The table lists the effective electron mass, band gap and effective hole mass of 12 crystals that contain chlorine, calculated with GLLB-SC in GPAW. Before these calculations, PBEsol relaxes the crystal structures. The formula alone fixes the mean atomic mass, so it is not a calculated result.

<table>
<tr><th>crystal</th><th>structure</th><th>electron mass (mₑ)</th><th>band gap (eV)</th><th>hole mass (mₑ)</th><th>mean atomic mass (u)</th></tr>
<tr><td>KCl</td><td>rock salt</td><td>0.5</td><td>10.0</td><td>2.0</td><td>37</td></tr>
<tr><td>Na4Br3Cl</td><td>Pm-3m</td><td>0.4</td><td>8.2</td><td>1.3</td><td>46</td></tr>
<tr><td>PbClF</td><td>P4/nmm</td><td>0.5</td><td>5.8</td><td>0.9</td><td>87</td></tr>
<tr><td>Zn3Sb2S2Cl8</td><td>C2/m</td><td>0.9</td><td>4.4</td><td>1.8</td><td>52</td></tr>
<tr><td>Cs2TeCl6</td><td>Fm-3m</td><td>0.7</td><td>4.1</td><td>2.4</td><td>67</td></tr>
<tr><td>NaAgCl2</td><td>P-3m1</td><td>0.5</td><td>3.5</td><td>1.4</td><td>50</td></tr>
<tr><td>Mg2PCl</td><td>P-6m2</td><td>0.4</td><td>3.5</td><td>0.8</td><td>29</td></tr>
<tr><td>Sr2PCl</td><td>R-3m</td><td>0.5</td><td>3.2</td><td>1.0</td><td>60</td></tr>
<tr><td>Ca2PCl</td><td>R-3m</td><td>0.5</td><td>3.1</td><td>0.8</td><td>37</td></tr>
<tr><td>Tl2ICl</td><td>Amm2</td><td>0.4</td><td>2.7</td><td>0.4</td><td>143</td></tr>
<tr><td>Cu4I3Cl</td><td>Cm</td><td>0.2</td><td>2.2</td><td>0.5</td><td>84</td></tr>
<tr><td>Cd4P6ICl</td><td>C2</td><td>0.3</td><td>2.0</td><td>0.6</td><td>66</td></tr>
</table>

Cs2TeCl6 has the largest effective hole mass in the table, 2.4 mₑ, and Tl2ICl the smallest, 0.4 mₑ. Crystals with a larger effective hole mass mostly have a larger effective electron mass as well. Na4Br3Cl breaks the pattern relative to Ca2PCl. Its effective hole mass is larger (1.3 mₑ against 0.8 mₑ), and still its effective electron mass is smaller (0.4 mₑ against 0.5 mₑ).